**Sulfur interstitials in crystals that contain sulfur, calculated defect formation energy and gap between filled and empty levels**

This table covers 10 sulfur interstitials in crystals that contain sulfur. Listed are defect formation energy and gap between filled and empty levels, calculated at the LDA level with CP2K.

| crystal | crystal structure | defect | defect formation energy (eV) | gap between filled and empty levels (eV) |
|---|---|---|---|---|
| Cd5Te2SeS2 | R3m | S interstitial, cell of 31 atoms | 0.8 | 0.13 |
| MoS2 | P6_3/mmc | S interstitial, +0.75% biaxial strain in the (0001) plane, cell of 25 atoms | 4.2 | 0.17 |
| CdHg2S3 | P3m1 | S interstitial, cell of 25 atoms | 1.3 | 0.32 |
| Sn2SeS3 | C2/m | S interstitial, cell of 25 atoms | 1.3 | 0.25 |
| Mo2TeS3 | P3m1 | S interstitial, cell of 25 atoms | 1.4 | 0.00 |
| MgZn2S3 | P3m1 | S interstitial, cell of 25 atoms | 1.8 | 1.89 |
| TiSnS4 | P3m1 | S interstitial, cell of 25 atoms | 0.5 | 0.39 |
| SnS2 | CdI2 type | S interstitial, +1% biaxial strain in the (0001) plane, cell of 28 atoms | 2.1 | 0.36 |
| CuBiSCl2 | Cmcm | S interstitial, cell of 31 atoms | 1.0 | 0.67 |
| Sb4Se3S3 | Pm | S interstitial, cell of 41 atoms | 0.7 | 0.73 |

The highest defect formation energy in the table belongs to the S interstitial in MoS2 at 4.2 eV, the lowest to the S interstitial in TiSnS4 at 0.5 eV. In this table, defect formation energy and gap between filled and empty levels show no clear relation.

Only neutral defects are considered. The atoms involved are exchanged with the pure elements.